# Maximum gap near the Fermi level and maximum atomic spin moment across point defects in crystals that contain oxygen

For 12 point defects in crystals that contain oxygen, we calculated the maximum gap near the Fermi level and maximum atomic spin moment with PBEsol in SIESTA 5.4.2, and the results are gathered in the table below. All structures had first been relaxed with r2SCAN, and the calculations were then done on those structures.

| crystal | crystal structure | defect | max. gap near the Fermi level (eV) | max. spin moment of an atom (μB) |
|---|---|---|---|---|
| HfO2 | P2_1/c | 6.25% N | 3.164 | 0.551 |
| HfPbO3 | R3c | Ag-doped, cell of 30 atoms | 2.758 | 0.189 |
| AlAgO2 | R-3m | Ag vacancy, cell of 27 atoms | 1.675 | 0.091 |
| LiNbO3 | R3c | Zn-doped, cell of 40 atoms | 2.580 | 0.770 |
| MgO2 | Pa-3 | Sc-doped, cell of 48 atoms | 2.694 | 0.153 |
| ZrHfO4 | P-4m2 | Zr vacancy, cell of 23 atoms | 2.828 | 0.726 |
| SiO2 | P4_12_12 | Pt-doped, cell of 24 atoms | 2.861 | 0.852 |
| Cd2SnO4 | Pbam | Al-doped, cell of 28 atoms | 0.611 | 0.171 |
| CaSO4 | Cmcm | Ag-doped, cell of 48 atoms | 5.258 | 0.426 |
| YTaO4 | P2/c | 12.5% N | 2.445 | 0.652 |
| KTaO3 | cubic perovskite | 8.33% N | 1.249 | 0.658 |
| TiGeO4 | Cmmm | 6.25% N | 0.855 | 0.722 |

For the maximum atomic spin moment, the two extremes are Pt-doped SiO2, at 0.852 μB, and the Ag vacancy in AlAgO2, at 0.091 μB. The maximum gap near the Fermi level does not follow the maximum atomic spin moment in any clear way across this table. The Zr vacancy in ZrHfO4 and TiGeO4 with 6.25% N have nearly the same maximum atomic spin moment (0.726 μB and 0.722 μB), yet their values of maximum gap near the Fermi level differ clearly: 2.828 eV against 0.855 eV.